The values in the table are the volume per atom, Debye temperature, density and shear modulus of 10 crystals that contain lutetium, each calculated with r2SCAN in the unnamed plane-wave code.

```
crystal	volume per atom (Å³)	elastic Debye temperature (K)	density (g/cm³)	shear modulus (GPa)
Lu2O3 (P-4m2)	14.6	318.1	9.028	49.1
LuGaO3 (R3c)	11.2	437.7	8.713	75.4
Lu3InN4 (I4/mmm)	13.2	484.7	10.936	132.6
LiLu (CsCl type)	23.8	214.5	6.343	22.2
Lu2MgHfO6 (R3)	12.4	427.1	8.677	77.0
LuSc2AlO6 (R3)	11.3	588.8	5.707	90.0
LuNbO4 (P2/c)	11.8	436.0	7.798	69.1
LaLuAl2O6 (P-3m1)	12.4	475.2	6.224	67.5
LiLuRhSb (F-43m)	17.4	310.3	9.694	57.0
Lu2Se3 (Immm)	27.3	230.9	7.128	31.7
```

The Debye temperature and the shear modulus tended to go up together in this table. A counterexample came from LaLuAl2O6 and Lu2MgHfO6: with 475.2 K the Debye temperature of LaLuAl2O6 was higher than the 427.1 K of Lu2MgHfO6, but its shear modulus of 67.5 GPa was lower than 77.0 GPa. The Debye temperature hardly separated Lu3InN4 from LaLuAl2O6 (484.7 K against 475.2 K). The shear modulus did, at 132.6 GPa against 67.5 GPa. No crystal in the table exceeded the shear modulus of Lu3InN4, which came to 132.6 GPa, and none fell below the 22.2 GPa of LiLu.

Calculations of this kind did not show whether all of these crystals could actually be made, and some of them existed only on paper.